# Data set: net spin moment per atom and degree of spin polarisation near the Fermi level of crystals that contain cobalt

We calculate the net spin moment per atom and degree of spin polarisation near the Fermi level of 10 crystals that contain cobalt with revPBE, running FLEUR MaX-R8.1, and collect the results in this table. The crystal structures come from an earlier relaxation with PBEsol. The mean atomic mass column needs only the formula of each crystal, not a calculation. These results describe crystals that may or may not be made in practice, and some of them exist only on paper.

| crystal | net moment per atom (μB) | degree of spin polarisation (%) | mean atomic mass (u) |
|---|---|---|---|
| FeCo (Amm2) | 2.161 | 59.6 | 57.39 |
| MnCoNi5Os (Pmm2) | 0.833 | 3.0 | 74.70 |
| Co2RhIr (P3m1) | 0.862 | 2.6 | 103.25 |
| MnFeCoPd (Pmmm) | 1.615 | 1.0 | 69.03 |
| Fe3Co2 (I4/mmm) | 2.273 | 54.0 | 57.08 |
| Fe6CoNi (Amm2) | 2.164 | 35.9 | 56.59 |
| FeCoAuPd (Pmmm) | 1.296 | 66.7 | 104.54 |
| Fe2CoNi (Heusler) | 1.986 | 80.2 | 57.33 |
| Fe2CoPd (P4/mmm) | 1.919 | 59.7 | 69.26 |
| FeCo (P2_1/m) | 2.146 | 63.6 | 57.39 |

As a rule, though not without exceptions, the net spin moment per atom is smaller where the mean atomic mass is higher. The tendency does not hold for FeCoAuPd and MnCoNi5Os. Although FeCoAuPd has a higher mean atomic mass (104.54 u, against 74.70 u for MnCoNi5Os), its net spin moment per atom of 1.296 μB is larger than the 0.833 μB of MnCoNi5Os. At 2.273 μB, the net spin moment per atom of Fe3Co2 is the largest in the table. MnCoNi5Os sits at the other end with 0.833 μB.